## The density and mean nearest-neighbour distance of crystals of four elements

Using PBEsol in the unnamed code, we calculated the density and mean nearest-neighbour distance of 8 crystals of four elements, and the results are collected in the table below. The mean atomic mass in the table is not a calculated result, but follows directly from each formula.

```
crystal       structure  density (g/cm³)  mean nearest-neighbour distance (Å)  mean atomic mass (u)
Hf3Ta3BC5            Cm             13.6                                 2.24                    96
VWCN                R3m             11.3                                 2.05                    65
Ba2LaTaO6          C2/m              7.2                                 2.17                    69
Na2Ag8Te3Se3       Pmm2              6.8                                 2.78                    96
TaNbP2O8           Immm              6.8                                 1.77                    39
GeSb2Te2Se2        R-3m              6.6                                 2.89                   104
Ga2In2Te3Se        Fmm2              6.2                                 2.73                   104
NaLiCu2O2          Immm              3.9                                 1.92                    32
```

No crystal in the table has a density above that of Hf3Ta3BC5, which comes to 13.6 g/cm³, and none falls below that of NaLiCu2O2, at 3.9 g/cm³. Plotting the mean nearest-neighbour distance against the density for these crystals would give a scatter with no clear trend. If the table is split in two, the 3 crystals that contain oxygen average 6.0 g/cm³ in density, while the remaining ones average 8.9 g/cm³.